For 8 crystals of space group P3m1 that contain tellurium, the table gives the minimum direct gap and maximum zone-centre phonon frequency without LO shift as calculated with PBEsol in GPAW. We take the mean atomic mass from the formula, so it does not depend on the calculations.

\begin{tabular}{lrrr}
\hline
crystal & minimum direct gap (eV) & mean atomic mass (u) & max. phonon at Γ, no LO shift (cm⁻¹) \\
\hline
CdPbTe2 & 1.3 & 144 & 145 \\
CdPb2Te2Se & 1.3 & 143 & 148 \\
Cd2Pb2Te3Se & 1.4 & 138 & 149 \\
Zn2Cd2Te3Se & 0.2 & 102 & 216 \\
YCuTe2 & 1.2 & 102 & 185 \\
MgCdTe2 & 1.3 & 98 & 246 \\
Zn3BeTe4 & 1.6 & 89 & 464 \\
MgZnTe2 & 1.3 & 86 & 263 \\
\hline
\end{tabular}

The maximum zone-centre phonon frequency without LO shift ranges from 145 cm⁻¹ for CdPbTe2 to 464 cm⁻¹ for Zn3BeTe4. Crystals with a higher mean atomic mass tend to have a lower maximum zone-centre phonon frequency without LO shift, although the trend is not strict. The tendency does not hold for Zn3BeTe4 and MgZnTe2. With a mean atomic mass of 89 u, Zn3BeTe4 exceeds MgZnTe2 (86 u) in this respect, but its maximum zone-centre phonon frequency without LO shift of 464 cm⁻¹ is higher than that of MgZnTe2, which is 263 cm⁻¹. For the 3 crystals that contain zinc, we find a mean maximum zone-centre phonon frequency without LO shift of 314 cm⁻¹. The remaining crystals average 175 cm⁻¹.